Results for crystals that contain silicon: minimum optical phonon frequency and shear modulus

This table holds calculated minimum optical phonon frequency and shear modulus for 11 crystals that contain silicon. The method was PET-MAD-S 1.6, run in UPET 0.3.1.

```
crystal	min. optical phonon at Γ (cm⁻¹)	shear modulus (GPa)
NbMo2Si6 (C2/m)	167.1	156.65
HfVMoSi6 (P2)	134.9	130.49
Si3PbC4 (Cm)	123.6	126.20
ZrSiC2 (Pmc2_1)	118.3	55.29
HfWSi (P3m1)	110.3	59.48
TiVSi2 (Cmmm)	106.4	65.50
Ti2Si3C5 (R3m)	103.1	106.92
Si5Ge2C3 (R3m)	74.5	78.25
Pt2SiPb (Pmc2_1)	42.7	31.82
Si5Pb3 (Cm)	36.1	15.72
Si3Ge4Pb (Pm)	32.9	35.87
```

Where the minimum optical phonon frequency is higher, the shear modulus is mostly higher too. ZrSiC2 is an exception. Its minimum optical phonon frequency is higher than that of Ti2Si3C5, 118.3 cm⁻¹ against 103.1 cm⁻¹. Yet its shear modulus is lower, 55.29 GPa against 106.92 GPa.

Split the table in two. The 4 crystals that contain lead average 52.40 GPa in shear modulus. The others average 93.23 GPa. In shear modulus, NbMo2Si6 leads the table with 156.65 GPa. Si5Pb3 comes last with 15.72 GPa.